The table lists maximum atomic spin moment and gap between filled and empty levels for 8 point defects in crystals that contain oxygen, calculated with PBE0 in VASP. The calculations use structures relaxed previously with PBEsol.

| crystal | crystal structure | defect | max. spin moment of an atom (μB) | gap between filled and empty levels (eV) |
|---|---|---|---|---|
| RbAgO | I4/mmm | Pb-doped, cell of 36 atoms | 0.2 | 1.556 |
| ScGaCu2O4 | P-3m1 | Cu-on-Sc antisite, cell of 32 atoms | 0.9 | 1.390 |
| ZnO | wurtzite | 12.5% N | 0.4 | 0.000 |
| Sc2TaNbO8 | P2 | Hf-doped, cell of 24 atoms | 0.4 | 0.000 |
| HfO2 | P2_1/c | 25% Y | 0.3 | 0.000 |
| Hf2GeO6 | C222 | B-doped, cell of 36 atoms | 0.2 | 1.746 |
| ZrO2 | Pca2_1 | 25% Nb | 0.8 | 1.918 |
| SrCaAu4O8 | I-4 | 6.25% Cl | 0.3 | 0.000 |

The table shows no clear relation between gap between filled and empty levels and maximum atomic spin moment.